Calculated values of effective hole mass, volume per atom, effective electron mass and formation energy follow for 9 crystals that contain antimony. Method: PBE+D3(BJ). Program: VASP 6.6.1. A calculated crystal is not necessarily one that can be made, and some of those here exist only on paper.

| crystal | hole mass (mₑ) | volume per atom (Å³) | electron mass (mₑ) | formation energy (eV/atom) |
|---|---|---|---|---|
| LiSbBr2F2 (Pmn2_1) | 1.37 | 19.85 | 0.894 | -1.802 |
| AlB5Sb3N3 (C2) | 0.32 | 18.32 | 0.562 | 0.180 |
| BiSb3S4Br4 (Pm) | 0.78 | 26.27 | 0.378 | -0.650 |
| Sb8Se5S7 (Pm) | 0.68 | 24.70 | 0.350 | -0.332 |
| ScBiSb2Te6 (Pm) | 0.12 | 31.44 | 0.285 | -0.415 |
| Sb2TeSI2 (Pmn2_1) | 0.73 | 31.65 | 0.283 | -0.441 |
| InSbSe3 (R3m) | 0.38 | 25.70 | 0.203 | -0.394 |
| Sb2Te2S (R3m) | 0.18 | 28.44 | 0.139 | -0.171 |
| CdSbSe3 (C2/m) | 0.29 | 27.19 | 0.110 | -0.176 |

Broadly, as the formation energy rises here, the effective hole mass falls. One exception: AlB5Sb3N3 has a higher formation energy than ScBiSb2Te6, 0.180 eV/atom against -0.415 eV/atom, but a larger effective hole mass, 0.32 mₑ against 0.12 mₑ.